Calculations with LDA in CP2K 2026.2 give the band gap and mean nearest-neighbour distance shown here. The set holds 11 films that contain antimony.

```
crystal           crystal structure                    film  band gap (eV)  mean nearest-neighbour distance (Å)
BSbO4(100)                      I-4                   7.2 Å          2.596                                1.519
Si15Sb2N18(0001)                  –  7 Å, Sb at the surface          1.397                                1.789
AlBSb2(11-20)                   R3m                   4.0 Å          1.141                                2.280
AlGaSbP(11-20)                  R3m                   8.2 Å          0.890                                2.406
Ni3Sn2Sb2(001)                 C2/m                   5.1 Å          0.000                                2.479
NiSb2(010)                     Pnnm                   6.4 Å          0.000                                2.482
NiSb(10-10)               NiAs type                   6.8 Å          0.000                                2.482
HgGeSb2(11-20)                  R3m                   9.0 Å          0.000                                2.633
SbAs(0001)                        –  7 Å, As at the surface          0.000                                2.806
BiSb(0001)                        –  7 Å, Bi at the surface          0.000                                2.951
SnSb2(111)                        –  8 Å, Sb at the surface          0.000                                3.271
```

Mean nearest-neighbour distance spans from 1.519 Å for BSbO4(100) to 3.271 Å for SnSb2(111). So SnSb2(111) has the largest mean nearest-neighbour distance and BSbO4(100) the smallest mean nearest-neighbour distance. In most cases, the mean nearest-neighbour distance is smaller when the band gap is larger. This is a tendency, not a law.